Each row gives the calculated density of states near the Fermi level and surface energy of one of 12 films with (010) faces (PBEsol, GPAW).

```
crystal           crystal structure    film  DOS within 0.2 eV of the Fermi level (states/eV per atom)  surface energy (J/m²)
SiGe3SnPb2C(010)               Amm2   8.3 Å                                                      0.318                    0.8
TaWSi4(010)                    Cmmm  16.0 Å                                                      0.366                    2.5
Ta4VC5(010)                    Immm   8.8 Å                                                      0.391                    1.7
BiSb3Te6(010)                    Cm   6.4 Å                                                      0.396                    0.4
SrLaPd4As4(010)                C2/m   4.3 Å                                                      0.399                    1.0
PtGe2(010)                     Pnnm  15.5 Å                                                      0.442                    1.3
NbWSi2Ge2(010)                   Cm   6.6 Å                                                      0.546                    2.5
TaNb3O8(010)                   Cmmm   3.5 Å                                                      0.613                    1.4
HfTaSi(010)                    Pnma   3.6 Å                                                      0.771                    2.7
CoCu3Ag(010)                   Imm2   5.4 Å                                                      0.891                    1.8
FeCo(010)                    P2_1/m   7.9 Å                                                      0.979                    2.7
NiPtW(010)                     Imm2   5.6 Å                                                      1.442                    3.4
```

At the extremes of surface energy stand NiPtW(010) with 3.4 J/m² and BiSb3Te6(010) with 0.4 J/m². In most pairs of crystals, the one with the higher surface energy also has the higher density of states near the Fermi level. TaWSi4(010) goes against this: its surface energy is higher than that of PtGe2(010) (2.5 J/m² against 1.3 J/m²), yet its density of states near the Fermi level is lower (0.366 states/eV per atom against 0.442 states/eV per atom).